## Computed electron affinity and mean nearest-neighbour distance of films with (010) faces that contain phosphorus

Calculations with PBE in VASP supplied the electron affinity and mean nearest-neighbour distance of the 7 films with (010) faces that contain phosphorus shown in the table.

| crystal | crystal structure | film | electron affinity (eV) | mean nearest-neighbour distance (Å) |
|---|---|---|---|---|
| Ga4SbAs2P(010) | Cm | 4.1 Å | 3.75 | 2.41 |
| RuP4(010) | P-1 | 13.2 Å | 5.02 | 2.23 |
| Al2InP3(010) | Imm2 | 12.0 Å | 4.41 | 2.39 |
| AlGa3AsP3(010) | Cm | 9.8 Å | 4.32 | 2.38 |
| Al2SbP(010) | Cm | 4.1 Å | 3.71 | 2.40 |
| In3SbP2(010) | Imm2 | 13.1 Å | 4.21 | 2.62 |
| Al2GaP3(010) | Cc | 11.7 Å | 4.39 | 2.36 |

- Crystals with a larger electron affinity generally have a smaller mean nearest-neighbour distance.
- In3SbP2(010) has a larger electron affinity than Al2SbP(010) (4.21 eV against 3.71 eV), yet its mean nearest-neighbour distance is larger, at 2.62 Å against 2.40 Å.
- The mean electron affinity is 3.89 eV for the 3 crystals that contain antimony and 4.54 eV for all other crystals in the table.